# Crystals of space group P4/mmm that contain nitrogen: minimum direct gaps

We calculated the minimum direct gaps of 9 crystals of space group P4/mmm that contain nitrogen. The method was r2SCAN, and the program was VASP 6.6.1. Before these calculations, all structures had been relaxed with PBEsol. The mean atomic mass in the table comes from the formula alone. No calculation was needed for it.

\begin{tabular}{lrr}
\hline
crystal & mean atomic mass (u) & minimum direct gap (eV) \\
\hline
Sc3AlN4 & 27.23 & 0.5 \\
YScIn2N4 & 52.44 & 0.7 \\
YScAl2N4 & 30.48 & 0.9 \\
YAl7N8 & 24.36 & 0.9 \\
YSc2InN4 & 43.71 & 1.0 \\
ScInN2 & 46.95 & 1.4 \\
ScAl2InN4 & 33.72 & 1.5 \\
YAl2InN4 & 39.21 & 1.5 \\
Al2GaInN4 & 36.82 & 3.0 \\
\hline
\end{tabular}

Within this set, the minimum direct gap does not follow the mean atomic mass in any evident way. Of all crystals listed, Al2GaInN4 has the largest minimum direct gap (3.0 eV). Sc3AlN4 has the smallest minimum direct gap (0.5 eV).